### A table of crystals of space group C2 and their density, bulk modulus, Young's modulus and formation energy

UPET was used to compute the density, bulk modulus, Young's modulus and formation energy of 12 crystals of space group C2 with PET-MAD-S 1.6. The table collects the results.

| crystal | density (g/cm³) | bulk modulus (GPa) | Young's modulus (GPa) | formation energy (eV/atom) |
|---|---|---|---|---|
| TaNbN2 | 10.925 | 270.2 | 425.5 | -1.303 |
| Ta3NbGe2Se2 | 11.139 | 168.5 | 241.6 | -0.444 |
| Hf3WSi2 | 12.455 | 154.7 | 245.5 | -0.608 |
| Re2N3F3 | 7.723 | 88.4 | 129.8 | -0.979 |
| Cd2Si2AsP3 | 4.258 | 73.8 | 97.2 | -0.258 |
| ZnBeGe2As2P2 | 4.486 | 73.6 | 121.4 | -0.262 |
| Al2GaIn4As7 | 5.076 | 60.3 | 80.2 | -0.444 |
| In6SbAsP4 | 5.074 | 59.1 | 70.9 | -0.330 |
| In4Ag3AuI4N4 | 6.607 | 55.1 | 43.9 | 0.086 |
| Mg2Ag4GeSnSe8 | 5.086 | 46.1 | 33.1 | -0.566 |
| Mg10InTl | 3.429 | 40.3 | 47.5 | -0.045 |
| GeSeS | 3.886 | 23.0 | 37.5 | -0.363 |

At the top for formation energy stands In4Ag3AuI4N4, with 0.086 eV/atom. At the bottom stands TaNbN2, with -1.303 eV/atom. As a rule, the formation energy goes down as the density goes up. It is a tendency, not a law. Not every crystal fits. In4Ag3AuI4N4 has a higher density than GeSeS, 6.607 g/cm³ against 3.886 g/cm³. Yet its formation energy is higher, 0.086 eV/atom against -0.363 eV/atom. Compare TaNbN2 and Ta3NbGe2Se2. Their density barely differs: 10.925 g/cm³ against 11.139 g/cm³. Their formation energy does: -1.303 eV/atom against -0.444 eV/atom.